Below are the density of states near the Fermi level and work function of 10 films that contain silicon. All values were calculated with AM05 in SIESTA 5.4.2. Before these calculations, the structures were relaxed with a different method, PBE.

```
crystal	crystal structure	film	DOS within 0.2 eV of the Fermi level (states/eV per atom)	work function (eV)
NbNiSi(101)	P4_2/mmc	6.6 Å	1.0	3.142
NbSiC2(11-20)	R3m	9.6 Å	0.3	3.751
TiSi(001)	–	10 Å, Si at the surface	0.9	3.783
CoNiSiGe(010)	Pmc2_1	17.7 Å	0.4	3.971
ZrSi2(001)	Cmcm	7.4 Å	0.4	4.071
NiSi(001)	Pnma	5.6 Å	0.6	4.122
WMoSi4(010)	Cmmm	3.9 Å	1.1	4.390
NiSiGe(110)	half-Heusler	4.0 Å	0.4	4.408
TiSi2(010)	Fddd	10.3 Å	0.6	4.409
Ni2SiGe(100)	Pmn2_1	10.2 Å	0.4	4.449
```

Among these crystals, the work function is largest for Ni2SiGe(100) (4.449 eV) and smallest for NbNiSi(101) (3.142 eV). The density of states near the Fermi level does not follow the work function in any clear way for these crystals. Although NbSiC2(11-20) and TiSi(001) are close in work function (3.751 eV against 3.783 eV), their densities of states near the Fermi level are clearly apart: 0.3 states/eV per atom for NbSiC2(11-20) and 0.9 states/eV per atom for TiSi(001).